## Maximum atomic spin moment and density of states near the Fermi level computed for crystals that contain copper

The table below lists the maximum atomic spin moment and density of states near the Fermi level of 8 crystals that contain copper, calculated with LAK in VASP. The crystal structures were relaxed beforehand with PBE. The mean atomic mass is not a result of the calculations. It follows directly from the chemical formula.

| crystal | structure | max. spin moment of an atom (μB) | mean atomic mass (u) | DOS within 0.2 eV of the Fermi level (states/eV per atom) |
|---|---|---|---|---|
| CoCuHg2 | P4/mmm | 1.929 | 130.9 | 0.648 |
| Cs2Cu2I3Cl3 | Cm | 0.475 | 88.0 | 0.273 |
| CoCu6Pt | P-6m2 | 2.044 | 79.4 | 0.417 |
| CoCuRu | I4mm | 1.947 | 74.5 | 0.865 |
| CoCu | Cmme | 2.023 | 61.2 | 0.605 |
| CoNiCu | I4mm | 2.065 | 60.4 | 0.665 |
| CoNiCu | P3m1 | 2.032 | 60.4 | 0.689 |
| MnCuS2 | R-3m | 4.157 | 45.7 | 0.288 |

The largest maximum atomic spin moment in the table belongs to MnCuS2, with 4.157 μB. The smallest belongs to Cs2Cu2I3Cl3, with 0.475 μB. In general, the larger the maximum atomic spin moment, the lower the mean atomic mass, although the trend is not strict.

The trend does not hold for every pair. CoCu6Pt has the larger maximum atomic spin moment (2.044 μB against 2.023 μB), yet its mean atomic mass is higher than that of CoCu (79.4 u against 61.2 u). Compare CoCuHg2 and CoCuRu. Their maximum atomic spin moments are close (1.929 μB and 1.947 μB), while their mean atomic masses are not (130.9 u and 74.5 u).